Density of states near the Fermi level, degree of spin polarisation near the Fermi level and maximum atomic spin moment of crystals of four elements from calculation

The table lists the density of states near the Fermi level, degree of spin polarisation near the Fermi level and maximum atomic spin moment of 11 crystals of four elements, calculated with r2SCAN+rVV10 in VASP 6.6.1. Prior to these calculations, the structures were relaxed with rev-vdW-DF2. The mean atomic mass is not a calculated result but follows directly from the chemical formula.

| crystal | structure | DOS within 0.2 eV of the Fermi level (states/eV per atom) | degree of spin polarisation (%) | max. spin moment of an atom (μB) | mean atomic mass (u) |
|---|---|---|---|---|---|
| CrCuIN | R3m | 0.457 | 72 | 3.3 | 64.11 |
| Mo2GePbTe6 | R3 | 0.419 | 72 | 2.3 | 123.73 |
| PtReSnS6 | P3m1 | 0.247 | 4 | 2.1 | 76.93 |
| VPtSnSe6 | P3m1 | 0.336 | 73 | 1.7 | 93.17 |
| ZrVPtSe6 | P3m1 | 0.331 | 67 | 1.6 | 90.12 |
| HfVPtSe6 | P3m1 | 0.306 | 71 | 1.6 | 99.82 |
| TiVPtSe6 | P3m1 | 0.371 | 52 | 1.5 | 85.30 |
| VPbAsN | P3m1 | 0.409 | 25 | 1.4 | 86.77 |
| VReTe2Se2 | P-6m2 | 0.408 | 15 | 1.1 | 108.38 |
| VReSe2S2 | P-6m2 | 0.426 | 8 | 1.0 | 76.54 |
| TaRuPb2O6 | Pmm2 | 0.212 | 95 | 0.8 | 79.24 |

The degree of spin polarisation near the Fermi level spans from 4 % for PtReSnS6 to 95 % for TaRuPb2O6. Across these crystals, the degree of spin polarisation near the Fermi level does not follow the maximum atomic spin moment in any clear way. Going down the group (TiVPtSe6 52 %, ZrVPtSe6 67 %, HfVPtSe6 71 %), the degree of spin polarisation near the Fermi level increases at every step.